Densities of states near the Fermi level of crystals of three elements, a worked exercise

The densities of states near the Fermi level of 11 crystals of three elements appear in the table that follows. They come from calculations with r2SCAN+SOC, carried out in the unnamed code. All geometries were taken from earlier relaxations with PBE. The mean atomic mass is not a result of the calculations. It follows directly from the chemical formula.

```
crystal	structure	mean atomic mass (u)	DOS within 0.2 eV of the Fermi level (states/eV per atom)
Ti2CuPt	P4/mmm	89	1.175
Y3Mg4Sc	Im-3m	51	1.168
Tl2WCl6	Fm-3m	89	1.048
Ru6WMo	P-6m2	111	1.012
GaTl6Sb	P-6m2	177	0.447
HfNbSi2	Pmc2_1	82	0.432
Cu3PtSn4	P2/m	108	0.339
ZrSi4Ge5	I-4m2	57	0.197
KNaSi7	P3m1	29	0.185
SiGe2Pb	R3m	95	0.124
Al2CuIr	Cmme	77	0.076
```

Of all the crystals listed, Ti2CuPt has the highest density of states near the Fermi level (1.175 states/eV per atom) and Al2CuIr the lowest (0.076 states/eV per atom). Knowing the mean atomic mass of a crystal in this table tells us little about its density of states near the Fermi level.